**Table of lattice parameter a, formation energy and density for crystals with the antifluorite structure**

None of the values in this table are measured. The lattice parameter a, formation energy and density of these 15 crystals with the antifluorite structure come from PET-OMAD-S calculations carried out in UPET 0.3.1. One column is not a result of the calculations at all: the mean atomic mass is given by the formula.

| crystal | a (Å) | mean atomic mass (u) | formation energy (eV/atom) | density (g/cm³) |
|---|---|---|---|---|
| Ir2P | 5.54 | 138.5 | -0.45 | 16.3 |
| Ga2Pt | 5.92 | 111.5 | -0.57 | 10.7 |
| Zn2Au | 5.99 | 109.2 | -0.10 | 10.1 |
| Rh2P | 5.48 | 78.9 | -0.82 | 9.6 |
| In2Rh | 6.29 | 110.8 | -0.28 | 8.9 |
| Al2Ir | 5.86 | 82.1 | -0.61 | 8.1 |
| Cd2Si | 6.36 | 84.3 | 0.19 | 6.5 |
| Ge2Sn | 6.69 | 88.0 | 0.35 | 5.9 |
| Zn2Si | 5.82 | 52.9 | 0.10 | 5.4 |
| Al2Cu | 5.73 | 39.2 | -0.18 | 4.2 |
| Mg2Ge | 6.36 | 40.4 | -0.29 | 3.1 |
| K2Te | 8.09 | 68.6 | -1.00 | 2.6 |
| Mg2C | 5.43 | 20.2 | 0.24 | 2.5 |
| K2S | 7.33 | 36.8 | -1.09 | 1.9 |
| Li2S | 5.65 | 15.3 | -1.36 | 1.7 |

Knowing the formation energy of a crystal here tells you little about its mean atomic mass. If we sort the table by formation energy, Ge2Sn comes out on top with 0.35 eV/atom and Li2S at the bottom with -1.36 eV/atom.